**Results for crystals of space group R-3m: density of states near the Fermi level, Fermi velocity and mean nearest-neighbour distance**

We calculated the density of states near the Fermi level, Fermi velocity and mean nearest-neighbour distance of 14 crystals of space group R-3m with vdW-DF-C09, using SIESTA, and collect the results here. Note that the mean atomic mass comes from the formula alone, not from the calculations.

```
crystal  mean atomic mass (u)  DOS within 0.2 eV of the Fermi level (states/eV per atom)  mean Fermi velocity (×10⁵ m/s)  mean nearest-neighbour distance (Å)
PtIr                   193.65                                                      1.331                             4.9                               2.7377
PtRh                   149.00                                                      1.682                             4.3                               2.7273
NiPt                   126.89                                                      1.569                             3.2                               2.6119
FePt                   125.46                                                      0.795                             4.3                               2.6657
InSb                   118.29                                                      0.642                             9.7                               3.0435
GaHgSe2                107.06                                                      0.192                            11.9                               2.7600
MgZnTe2                 86.22                                                      0.231                             4.3                               2.8829
GaInSe2                 85.62                                                      0.279                             5.7                               2.8562
MoCl                    65.70                                                      1.034                             2.3                               2.4650
NbAgP2                  65.68                                                      0.366                             3.6                               2.6049
MoS2                    53.36                                                      0.349                             3.8                               2.4250
ScCl                    40.20                                                      1.720                             0.9                               2.5657
CaSi2                   32.08                                                      0.232                             4.2                               2.6385
LiVO2                   22.47                                                      0.532                             2.8                               2.0138
```

The mean nearest-neighbour distance spans from 2.0138 Å for LiVO2 to 3.0435 Å for InSb. There is a tendency for the Fermi velocity and the mean nearest-neighbour distance to rise together, so a higher Fermi velocity usually comes with a larger mean nearest-neighbour distance. Compare PtIr and MgZnTe2. The Fermi velocity is higher for PtIr (4.9 ×10⁵ m/s against 4.3 ×10⁵ m/s), but the mean nearest-neighbour distance of PtIr is smaller (2.7377 Å against 2.8829 Å), contrary to the trend.